# Data on crystals that contain phosphorus: effective hole mass, minimum optical phonon frequency and effective electron mass

Each of the 8 crystals that contain phosphorus below appears with its effective hole mass, minimum optical phonon frequency and effective electron mass, computed with PBE in VASP.

| crystal | hole mass (mₑ) | min. optical phonon at Γ (cm⁻¹) | electron mass (mₑ) |
|---|---|---|---|
| Ba3ZnP2O (P4/mmm) | 0.36 | -119 | 0.5 |
| Ca3PI3 (Pm-3m) | 0.39 | 27 | 0.4 |
| Mg4PBr5 (P-62m) | 1.60 | 46 | 0.3 |
| Al5AsP4 (R3m) | 0.37 | 63 | 0.3 |
| BaSrMg4P4 (P-3m1) | 0.34 | 65 | 0.5 |
| Ga2AsP (Cm) | 0.12 | 65 | 0.1 |
| Al6SbAs3P2 (Cm) | 0.29 | 73 | 0.2 |
| Al2InAs2P (Imm2) | 0.19 | 77 | 0.1 |

Among these crystals, the highest minimum optical phonon frequency belongs to Al2InAs2P, at 77 cm⁻¹, and the lowest to Ba3ZnP2O, at -119 cm⁻¹. In general, a larger effective hole mass goes with a lower minimum optical phonon frequency in this table, though not in every case. For Mg4PBr5 and Ba3ZnP2O, the tendency is reversed. Although Mg4PBr5 has the larger effective hole mass (1.60 mₑ against 0.36 mₑ), its minimum optical phonon frequency of 46 cm⁻¹ is higher than that of Ba3ZnP2O, -119 cm⁻¹. Taking only the 4 crystals that contain arsenic, the mean minimum optical phonon frequency comes to 70 cm⁻¹. The remaining crystals give 5 cm⁻¹.

Negative entries in this table stand for imaginary frequencies. A structure with such a mode is not stable in the form shown.